# Computed shear modulus and bulk modulus of crystals of space group R3m

The data cover 11 crystals of space group R3m. Their shear modulus and bulk modulus were computed in UPET at the PET-OMat-S level.

| crystal | shear modulus (GPa) | bulk modulus (GPa) |
|---|---|---|
| Al2Co2Cu3 | 50 | 133.1 |
| FeNi2Pt | 86 | 194.8 |
| Al5Sb4As | 29 | 51.2 |
| Zr3CN | 88 | 162.1 |
| TaGeC2 | 79 | 167.6 |
| Mg4Hg4Se3S5 | 16 | 47.9 |
| GaAlP2 | 49 | 78.4 |
| Ga5Sb2P3 | 34 | 57.1 |
| Hg5TeSeS3 | 14 | 41.6 |
| AlGa6Sb3As4 | 32 | 52.0 |
| TiNbAl3Ni3 | 47 | 139.4 |

FeNi2Pt has the highest bulk modulus, with 194.8 GPa. Hg5TeSeS3 has the lowest, with 41.6 GPa. Crystals with a higher bulk modulus mostly have a higher shear modulus as well. This is a tendency, and exceptions occur. FeNi2Pt and Zr3CN go against this tendency. FeNi2Pt has the higher bulk modulus of the two (194.8 GPa against 162.1 GPa). Yet its shear modulus is lower (86 GPa against 88 GPa). The mean bulk modulus is 53.4 GPa for the 3 crystals that contain antimony. It is 120.6 GPa for the remaining crystals.